**Computed effective electron mass, band gap, mean nearest-neighbour distance and density of crystals that contain oxygen**

I ran PBE calculations in VASP 6.6.1 for 10 crystals that contain oxygen, and the table collects the resulting effective electron mass, band gap, mean nearest-neighbour distance and density. One caveat: whether all of these crystals can be made is not something this kind of calculation answers, and some exist only on paper.

```
crystal       structure  electron mass (mₑ)  band gap (eV)  mean nearest-neighbour distance (Å)  density (g/cm³)
RbTlBi2O4            C2                0.60           1.96                                 2.28            6.912
Y4NbBi2SbO14       C2/m                0.71           2.14                                 2.12            6.478
Sr2ZrHfO6        P2_1/c                0.69           3.84                                 2.19            6.407
LaSc2BiO6         P-3m1                0.53           1.52                                 2.15            5.853
Sc2GaInO6         P-6m2                0.38           2.22                                 2.06            4.965
SrZrO3               Cm                1.36           3.63                                 2.12            4.880
NaLiV2O4          P-3m1                1.31           0.81                                 2.06            4.513
Cs2KScV2O8         P3m1                1.28           3.05                                 2.04            3.840
SiGeO4             Imm2                0.59           3.94                                 1.65            2.371
SiO2             Pna2_1                0.55           5.61                                 1.62            2.138
```

The density is highest for RbTlBi2O4, with 6.912 g/cm³, and lowest for SiO2, with 2.138 g/cm³. The density and the mean nearest-neighbour distance broadly move together here. A higher density usually means a larger mean nearest-neighbour distance, though not in every case. Y4NbBi2SbO14 and LaSc2BiO6 are a case where the trend breaks. Although Y4NbBi2SbO14 has the higher density, at 6.478 g/cm³ versus 5.853 g/cm³, its mean nearest-neighbour distance is smaller, at 2.12 Å versus 2.15 Å. The mean density is 6.414 g/cm³ for the 3 crystals that contain bismuth and 4.159 g/cm³ for all the others.